The table below lists the calculated maximum atomic spin moments of 17 crystals of three elements, obtained with LDA+U in GPAW. Before these calculations, all structures were relaxed with a different method, PBE. Keep in mind that the mean atomic mass follows from the formula alone.

```
crystal,structure,max. spin moment of an atom (μB),mean atomic mass (u)
Li4CoF7,F-43m,3.213,18.31
Li3CuF6,Pna2_1,1.138,19.84
Li3CuF6,P2_1/c,1.135,19.84
TiVO4,Pmc2_1,1.039,27.13
NaFeO2,C2/m,4.146,27.71
Cr2TeO6,P4_2/mnm,2.814,36.40
Ni2CuO3,I4/mmm,1.744,38.15
HfV3O8,C2/m,1.060,38.28
SrMn2O3,Cmmm,4.137,40.92
MnSnO3,R3c,4.484,44.33
HfVO4,Pmc2_1,1.051,48.90
HfVO4,P-4m2,1.052,48.90
BaMn2O3,Cmmm,4.127,49.20
VWO4,Cmmm,1.829,49.80
Ta2Cu2O7,C2/m,0.710,54.63
MnBiO3,R3m,3.896,62.38
RuBiO3,R3m,0.014,71.61
```

The maximum atomic spin moment ranges from 0.014 μB for RuBiO3 up to 4.484 μB for MnSnO3. Within this table, mean atomic mass and maximum atomic spin moment show no clear relation. For HfVO4 (P-4m2) the mean atomic mass is 48.90 u, for BaMn2O3 it is 49.20 u, nearly equal. Their maximum atomic spin moment, however, is 1.052 μB and 4.127 μB respectively.